## Density and volume per atom of crystals of space group Fm-3m

Calculations with PBE in VASP supplied the density and volume per atom shown for the 12 crystals of space group Fm-3m in this table.

```
crystal     density (g/cm³)  volume per atom (Å³)
AlH7                    1.4                   4.9
PbH6                    5.9                   8.6
Ti2InC6                 5.4                   9.6
Si6C                    3.0                  14.1
Al7Sn                   3.5                  18.1
Y2WC6                   4.4                  18.2
K2MgGaC6N6              1.7                  20.4
BaAs7                   6.1                  22.4
ZnSb3                   7.1                  25.2
In3Cd                   7.0                  27.1
Sm3Ta                   9.5                  27.8
Bi6Te                   9.6                  34.0
```

The density and the volume per atom move largely in step, and a larger volume per atom is found mostly among the crystals whose density is higher. Not every pair follows it, however. For PbH6 the density is 5.9 g/cm³ and for K2MgGaC6N6 it is 1.7 g/cm³, so PbH6 has the higher density, but its volume per atom of 8.6 Å³ is smaller than the 20.4 Å³ found for K2MgGaC6N6. The density of a crystal follows from the mean atomic mass and the volume per atom: dividing the first, in u, by the second, in Å³, and multiplying by 1.6605 yields g/cm³. The highest density in the set belongs to Bi6Te (9.6 g/cm³), and the lowest belongs to AlH7 (1.4 g/cm³). Volumes from PBE tend to be a little larger than measured ones, which makes the densities slightly too low.